Consider the following 11 crystals that contain nitrogen. Their density, volume per atom and formation energy were calculated using GPAW at the r2SCAN level, and the results are given in the table. We should add that the mean atomic mass comes from the formula of each crystal rather than from the calculations.

```json
[
  {"crystal": "Al2PN", "structure": "Pmc2_1", "density (g/cm³)": 2.78, "volume per atom (Å³)": 14.8, "formation energy (eV/atom)": -0.97, "mean atomic mass (u)": 24.7},
  {"crystal": "SiGe3N4O2", "structure": "P1", "density (g/cm³)": 4.16, "volume per atom (Å³)": 13.3, "formation energy (eV/atom)": -0.91, "mean atomic mass (u)": 33.4},
  {"crystal": "Sr2ZnN2", "structure": "I4/mmm", "density (g/cm³)": 4.69, "volume per atom (Å³)": 19.0, "formation energy (eV/atom)": -0.71, "mean atomic mass (u)": 53.7},
  {"crystal": "Ti4AlInN2", "structure": "P-3m1", "density (g/cm³)": 5.47, "volume per atom (Å³)": 13.7, "formation energy (eV/atom)": -1.24, "mean atomic mass (u)": 45.2},
  {"crystal": "AlGa5N6", "structure": "P31m", "density (g/cm³)": 5.54, "volume per atom (Å³)": 11.5, "formation energy (eV/atom)": -0.78, "mean atomic mass (u)": 38.3},
  {"crystal": "Mg2CrMoN4", "structure": "P-6m2", "density (g/cm³)": 5.73, "volume per atom (Å³)": 9.1, "formation energy (eV/atom)": -0.90, "mean atomic mass (u)": 31.6},
  {"crystal": "InN", "structure": "wurtzite", "density (g/cm³)": 6.87, "volume per atom (Å³)": 15.6, "formation energy (eV/atom)": -0.09, "mean atomic mass (u)": 64.4},
  {"crystal": "Zr2CN", "structure": "Pmmn", "density (g/cm³)": 6.90, "volume per atom (Å³)": 12.5, "formation energy (eV/atom)": -1.37, "mean atomic mass (u)": 52.1},
  {"crystal": "ZrHfTi2Nb2N6", "structure": "C2", "density (g/cm³)": 8.18, "volume per atom (Å³)": 10.7, "formation energy (eV/atom)": -1.65, "mean atomic mass (u)": 52.9},
  {"crystal": "Nb2CrMoN2", "structure": "P4mm", "density (g/cm³)": 8.53, "volume per atom (Å³)": 11.7, "formation energy (eV/atom)": -0.86, "mean atomic mass (u)": 60.3},
  {"crystal": "ZrHfN", "structure": "Pm", "density (g/cm³)": 9.97, "volume per atom (Å³)": 15.8, "formation energy (eV/atom)": -1.37, "mean atomic mass (u)": 94.6}
]
```

At one end of the range of densities stands ZrHfN, with 9.97 g/cm³. At the other end is Al2PN, with 2.78 g/cm³. The density and the mean atomic mass broadly rise together: the crystals with a higher density are, for the most part, those with a higher mean atomic mass. This does not hold for every pair. Although the density of Mg2CrMoN4 (5.73 g/cm³) is higher than that of Sr2ZnN2 (4.69 g/cm³), the mean atomic mass of Mg2CrMoN4 is lower: 31.6 u against 53.7 u. Even with its heavier atoms, Sr2ZnN2 is less dense than Mg2CrMoN4. This is explained entirely by the volume per atom, 19.0 Å³ for Sr2ZnN2 compared with 9.1 Å³ for Mg2CrMoN4, because density equals mean atomic mass over volume per atom. Of the crystals listed, 3 contain zirconium. Their mean density is 8.35 g/cm³, against 5.47 g/cm³ for the others.